For 9 point defects in crystals that contain antimony, the table gives the distance to the site's neighbours, substitution energy and change in volume per atom calculated with MACE-MPA-0 in MACE.

```
crystal	crystal structure	defect	mean distance to neighbours (Å)	substitution energy (eV)	change in volume (%)
Al2SbP	P-4m2	Sn-doped, cell of 32 atoms	2.64	0.775	0.1
GaSb	zinc blende	Ge-doped, cell of 32 atoms	2.49	0.474	-1.3
ThSbTe	P4/nmm	Y-doped, cell of 24 atoms	3.27	-0.202	-0.4
ZnSb2O4	P4_2/mbc	Cu-doped, cell of 28 atoms	2.15	2.021	1.5
Al4SbAs3	R3m	Te-doped, cell of 32 atoms	2.70	0.366	1.2
CdSnSb2	R3m	In-doped, cell of 28 atoms	2.85	-0.067	0.7
NbCoSb	half-Heusler	Ga-doped, cell of 24 atoms	2.58	-0.318	-1.2
Al2In5Sb3As4	R3m	Ga-doped, cell of 42 atoms	2.68	0.086	0.3
VCoSb	half-Heusler	W-doped, cell of 24 atoms	2.48	1.462	0.6
```

Where the distance to the site's neighbours is larger, the substitution energy tends to be lower. Compared with Ga-doped NbCoSb, Te-doped Al4SbAs3 has the larger distance to the site's neighbours (2.70 Å against 2.58 Å), yet its substitution energy, at 0.366 eV against −0.318 eV, is higher. Neutral defects are assumed throughout, and the energies are for exchange of atoms with the pure elements.